The following table covers 10 crystals of space group Cm. Their volume per atom and density are not measured values but results of PET-MAD-S 1.6 calculations that I carried out with UPET 0.3.1. Unlike the other columns, the mean atomic mass was not calculated but derived from the formula of each crystal.

```
crystal        mean atomic mass (u)  volume per atom (Å³)  density (g/cm³)
Ta2VW3C6                       86.4                10.625            13.50
Ta3VB4                         79.6                10.736            12.32
Zr3HfSi4C8                     41.3                12.755             5.38
InAlN2                         42.5                12.780             5.52
Zn3HgSe4                       89.1                24.411             6.06
Al2In3As4P                     72.9                25.493             4.75
In6As5P                        91.2                27.950             5.42
Ge3Sb2Te3SeS2                  89.8                28.851             5.17
In6Bi2Sb3P                    125.3                34.301             6.06
Cd5Hg3Te8                     136.5                35.318             6.42
```

The volume per atom ranges from 10.625 Å³ for Ta2VW3C6 to 35.318 Å³ for Cd5Hg3Te8. The table shows a general trend of higher mean atomic masses in crystals with larger volumes per atom. The tendency does not hold for InAlN2 and Ta2VW3C6. The volume per atom is 12.780 Å³ for InAlN2 and 10.625 Å³ for Ta2VW3C6, so it is larger for InAlN2, whereas the mean atomic mass of InAlN2 (42.5 u) is lower than that of Ta2VW3C6 (86.4 u). Of the crystals in the table, 3 contain phosphorus. Their mean volume per atom is 29.248 Å³, compared with 19.354 Å³ for the remaining ones. Not all of these crystals are necessarily possible to make, and calculations of this kind do not settle the question. Some exist only on paper.